**Results for crystals of space group P-6m2 that contain sulfur: density, lattice parameter a and formation energy**

The table lists density, lattice parameter a and formation energy for 9 crystals of space group P-6m2 that contain sulfur, calculated with r2SCAN+D3(BJ)-ATM in the unnamed plane-wave code. The mean atomic mass is not a calculated result but follows from the formula.

| crystal | density (g/cm³) | mean atomic mass (u) | a (Å) | formation energy (eV/atom) |
|---|---|---|---|---|
| Ti2SeS | 5.46 | 51.69 | 3.32 | -1.4741 |
| TaMoS4 | 5.93 | 67.52 | 3.25 | -1.1533 |
| Nb2SeS | 7.45 | 74.21 | 3.35 | -0.9334 |
| WMoSe2S2 | 7.15 | 83.64 | 3.23 | -0.8619 |
| V2SeS | 6.24 | 53.23 | 3.24 | -0.8455 |
| Mo2Se3S | 6.35 | 76.81 | 3.27 | -0.8242 |
| GaInS2 | 4.28 | 62.17 | 3.72 | -0.7665 |
| In2SeS | 5.01 | 85.17 | 3.95 | -0.7050 |
| Ta2SeS | 12.09 | 118.23 | 3.30 | -0.6341 |

Of all entries, Ta2SeS has the highest formation energy, at -0.6341 eV/atom, and Ti2SeS the lowest, at -1.4741 eV/atom. Broadly, a crystal with a higher mean atomic mass also has a higher formation energy. Compared with GaInS2, WMoSe2S2 has a higher mean atomic mass (83.64 u, 62.17 u) and still a lower formation energy (-0.8619 eV/atom, -0.7665 eV/atom).